Calculations with r2SCAN, carried out in the unnamed code, provide the electron affinity and ionisation energy of the 6 films that contain bismuth listed in the table below. Structural relaxation had been carried out beforehand with PBE, and the resulting structures were used without further change.

```
crystal            crystal structure    film  electron affinity (eV)  ionisation energy (eV)
BiSbSe3(100)                    Pnma   5.8 Å                    4.43                    5.61
GaIn4Bi5(100)                  I-4m2   7.2 Å                    4.17                    4.29
Ge2BiSbTe5(010)                   Cm  12.3 Å                    4.05                    4.71
LuScPt2Bi2(11-20)                R3m   4.7 Å                    3.62                    3.73
Na6BiSb(11-20)                 P-6m2  13.6 Å                    3.25                    3.62
Y2Ni2BiSb(11-20)                 R3m   4.5 Å                    3.09                    3.53
```

Among these crystals, the ionisation energy is highest for BiSbSe3(100) (5.61 eV) and lowest for Y2Ni2BiSb(11-20) (3.53 eV). As a general tendency, rather than a rule, the crystals with a larger electron affinity are also those with a higher ionisation energy. GaIn4Bi5(100) departs from this tendency: its electron affinity is larger than that of Ge2BiSbTe5(010) (4.17 eV against 4.05 eV), yet its ionisation energy is lower (4.29 eV against 4.71 eV).